Band gap, surface energy and electron affinity of films that contain lutetium

The following table brings together 8 films that contain lutetium, with band gap, surface energy and electron affinity for each, as calculated with PBE in the program Quantum ESPRESSO.

```
crystal          crystal structure    film  band gap (eV)  surface energy (J/m²)  electron affinity (eV)
Lu2Sc3N5(010)                 Immm   6.9 Å            0.3                  1.189                     3.1
LuInO3(100)                   C2/m   5.8 Å            2.2                  0.863                     3.8
LuYO3(11-20)                  P3m1   5.4 Å            2.3                  1.481                     1.7
La2LuYO6(11-20)               P3m1   5.7 Å            2.5                  1.047                     1.4
La3LuO6(11-20)                P3m1   7.7 Å            2.8                  0.863                     1.3
LuYV2O8(100)                 I-4m2   7.1 Å            3.1                  0.496                     4.3
LuScO3(001)                   C2/m  11.7 Å            4.0                  0.929                     2.1
LuF3(0001)                   P-3c1   3.4 Å            5.9                  0.430                     2.6
```

At one end of the range stands LuF3(0001), whose band gap of 5.9 eV is the largest here. At the other end is Lu2Sc3N5(010), with 0.3 eV. As a rule, crystals with a larger band gap here have a lower surface energy, though the pattern is not without exceptions. The trend does not always hold. La2LuYO6(11-20) has a larger band gap than LuInO3(100) (2.5 eV against 2.2 eV), yet its surface energy is higher: 1.047 J/m² compared with 0.863 J/m².